### Results for crystals that contain nickel: Fermi velocity and mean nearest-neighbour distance

The following table holds Fermi velocity and mean nearest-neighbour distance of 9 crystals that contain nickel, as computed with PBEsol in the unnamed plane-wave code.

```
crystal,mean Fermi velocity (×10⁵ m/s),mean nearest-neighbour distance (Å)
NiPd (R-3m),2.944,2.5876
Fe2CoNi (P4/mmm),3.103,2.4643
BaNiIr2 (R3m),1.103,2.5980
LuNiC2 (Amm2),3.934,1.8004
Ni2AgGe (Heusler),5.642,2.5472
ZnNi2Si (Heusler),6.948,2.4331
Ni2AgSn (Heusler),6.374,2.6363
NiCu2Sn (Heusler),7.619,2.5877
Ni2AgSi (Heusler),6.141,2.5090
```

Comparing the mean nearest-neighbour distance with the Fermi velocity across the table reveals no clear pattern. NiPd and NiCu2Sn have nearly the same mean nearest-neighbour distance (2.5876 Å and 2.5877 Å), but their Fermi velocity differs clearly: 2.944 ×10⁵ m/s against 7.619 ×10⁵ m/s. Among these crystals, NiCu2Sn shows the highest Fermi velocity (7.619 ×10⁵ m/s), while BaNiIr2 shows the lowest (1.103 ×10⁵ m/s). Down one group of the periodic table the Fermi velocity follows no single direction: Ni2AgSi 6.141 ×10⁵ m/s, Ni2AgGe 5.642 ×10⁵ m/s, Ni2AgSn 6.374 ×10⁵ m/s.